### Results for crystals that contain vanadium: formation energy, density and mean nearest-neighbour distance

Below are the formation energy, density and mean nearest-neighbour distance of 17 crystals that contain vanadium. They were calculated, not measured. The method was r2SCAN, and the program was the unnamed code. The mean atomic mass was taken from the formula. The calculations do not affect it.

| crystal | formation energy (eV/atom) | density (g/cm³) | mean atomic mass (u) | mean nearest-neighbour distance (Å) |
|---|---|---|---|---|
| TiVB2 (P4/mmm) | -0.4344 | 4.7 | 30 | 2.1929 |
| Ti2VCN2 (P3m1) | -1.4577 | 5.5 | 31 | 2.0844 |
| NbV2B2C (P-3m1) | -0.5229 | 6.2 | 38 | 2.1509 |
| VSi (Pnma) | -0.4219 | 5.1 | 40 | 2.4049 |
| V5S4 (I4/m) | -1.0631 | 5.0 | 43 | 2.3390 |
| NbV3Si4 (Pmmm) | -0.3053 | 5.5 | 45 | 2.5196 |
| ZrVSiC (P4/mmm) | -0.2089 | 5.4 | 46 | 2.3505 |
| VWB4 (Pmmm) | -0.4226 | 9.3 | 46 | 1.9304 |
| VRu2WO8 (Cmmm) | -1.7956 | 7.5 | 47 | 1.9245 |
| Nb3VN4 (Imm2) | -1.2957 | 7.8 | 48 | 2.1638 |
| Ba2VSbO6 (Amm2) | -2.5579 | 3.8 | 54 | 1.9455 |
| TiVGe (P-62m) | -0.3977 | 6.3 | 57 | 2.5518 |
| TaVC2 (R3m) | -0.1307 | 8.4 | 64 | 1.9858 |
| VAlMoGe3 (Cm) | -0.1252 | 7.3 | 65 | 2.6414 |
| V2Pb3O7 (I4/mmm) | -1.8860 | 9.1 | 70 | 2.1042 |
| NbVMo2 (F-43m) | -0.0798 | 9.0 | 84 | 2.7223 |
| Ta3VC2 (P3m1) | -0.6595 | 13.0 | 103 | 2.1422 |

The formation energy and the mean nearest-neighbour distance tend to rise together. This holds for most, though not necessarily all, entries. TaVC2 and V5S4 go against this tendency. TaVC2 has the higher formation energy, -0.1307 eV/atom against -1.0631 eV/atom. Yet its mean nearest-neighbour distance is smaller, 1.9858 Å against 2.3390 Å. A further counterexample is VWB4 compared with Nb3VN4. The formation energy of VWB4 is -0.4226 eV/atom. The formation energy of Nb3VN4 is -1.2957 eV/atom. Even so, the mean nearest-neighbour distance of VWB4 is smaller: 1.9304 Å for VWB4 against 2.1638 Å for Nb3VN4.